Here we look at 7 sheets that contain bismuth. For each one, the table gives the effective electron mass and effective hole mass as calculated with LDA using GPAW. Before these calculations, the crystal structures had been relaxed with PBE+D3(BJ).

\begin{tabular}{lrrr}
\hline
crystal & form & electron mass (mₑ) & hole mass (mₑ) \\
\hline
BiAsTeSe2 & single layer & 0.087 & 0.66 \\
Bi2Te3 & 3 layers & 0.074 & 0.52 \\
Bi3SbTe3Se3 & single layer & 0.100 & 0.48 \\
Y2Bi2Te3Se3 & single layer & 0.157 & 0.45 \\
BiSbTe3 & 3 layers & 0.083 & 0.37 \\
Bi2TeSe2 & 2 layers & 0.083 & 0.27 \\
BiSb5Te6Se3 & single layer & 0.098 & 0.22 \\
\hline
\end{tabular}

A quick scan shows that the effective electron mass ranges from 0.074 mₑ for Bi2Te3 up to 0.157 mₑ for Y2Bi2Te3Se3. Comparing effective electron mass and effective hole mass in this table, no clear relation between the two appears.